The table below lists the Young's modulus and elastic constant C13 of 6 crystals of two elements, as they were calculated with optPBE-vdW in VASP 6.6.1.

| crystal | Young's modulus (GPa) | C13 (GPa) |
|---|---|---|
| CO2 (P4_2/mnm) | 9.3 | 8.49 |
| MnIn2 (P4/mmm) | 89.3 | 29.29 |
| MnAl2 (P4/mmm) | 171.6 | 40.95 |
| MnGa2 (P4/mmm) | 149.2 | 47.63 |
| Ge3C (P-4m2) | 150.7 | 50.43 |
| Mn2Al (I4/mmm) | 310.3 | 159.60 |

Among the crystals of the table, Mn2Al had the highest elastic constant C13, at 159.60 GPa, and CO2 the lowest, at 8.49 GPa. Crystals with a higher elastic constant C13 tended to have a higher Young's modulus as well. One exception was MnGa2: its elastic constant C13 was higher than that of MnAl2 (47.63 GPa against 40.95 GPa), yet its Young's modulus, 149.2 GPa, was lower than the 171.6 GPa of MnAl2. The series MnAl2 40.95 GPa, MnGa2 47.63 GPa, MnIn2 29.29 GPa, in which one element moved down its group, showed no steady trend in the elastic constant C13.